**Crystals that contain molybdenum compared by densities of states near the Fermi level**

We calculate the densities of states near the Fermi level of 13 crystals that contain molybdenum. We use MS2 and run the calculations in GPAW 26.7.0. The table below shows the results. The crystal structures come from an earlier relaxation with PBE+D3(BJ). We list the mean atomic mass for comparison. It comes from the formula, not from the calculations.

```json
[
  {"crystal": "ReMoTe2S2", "structure": "P-6m2", "DOS within 0.2 eV of the Fermi level (states/eV per atom)": 0.429, "mean atomic mass (u)": 100},
  {"crystal": "ReMoSe4", "structure": "P-6m2", "DOS within 0.2 eV of the Fermi level (states/eV per atom)": 0.545, "mean atomic mass (u)": 100},
  {"crystal": "TaMoSe4", "structure": "P-6m2", "DOS within 0.2 eV of the Fermi level (states/eV per atom)": 0.427, "mean atomic mass (u)": 99},
  {"crystal": "NbMoSe4", "structure": "P-6m2", "DOS within 0.2 eV of the Fermi level (states/eV per atom)": 0.453, "mean atomic mass (u)": 84},
  {"crystal": "TaMoSe2S2", "structure": "Cm", "DOS within 0.2 eV of the Fermi level (states/eV per atom)": 0.468, "mean atomic mass (u)": 83},
  {"crystal": "MoSbF", "structure": "P-6m2", "DOS within 0.2 eV of the Fermi level (states/eV per atom)": 0.688, "mean atomic mass (u)": 79},
  {"crystal": "ReMoS4", "structure": "Cm", "DOS within 0.2 eV of the Fermi level (states/eV per atom)": 0.427, "mean atomic mass (u)": 68},
  {"crystal": "ReMoS4", "structure": "P-6m2", "DOS within 0.2 eV of the Fermi level (states/eV per atom)": 0.560, "mean atomic mass (u)": 68},
  {"crystal": "MoAsF", "structure": "P-6m2", "DOS within 0.2 eV of the Fermi level (states/eV per atom)": 0.606, "mean atomic mass (u)": 63},
  {"crystal": "MoS2", "structure": "CdI2 type", "DOS within 0.2 eV of the Fermi level (states/eV per atom)": 0.415, "mean atomic mass (u)": 53},
  {"crystal": "MoS2", "structure": "R-3m", "DOS within 0.2 eV of the Fermi level (states/eV per atom)": 0.341, "mean atomic mass (u)": 53},
  {"crystal": "MoPF", "structure": "P-6m2", "DOS within 0.2 eV of the Fermi level (states/eV per atom)": 0.645, "mean atomic mass (u)": 49},
  {"crystal": "VMoS4", "structure": "P-6m2", "DOS within 0.2 eV of the Fermi level (states/eV per atom)": 0.145, "mean atomic mass (u)": 46}
]
```

The density of states near the Fermi level neither rises nor falls in any clear way with the mean atomic mass here.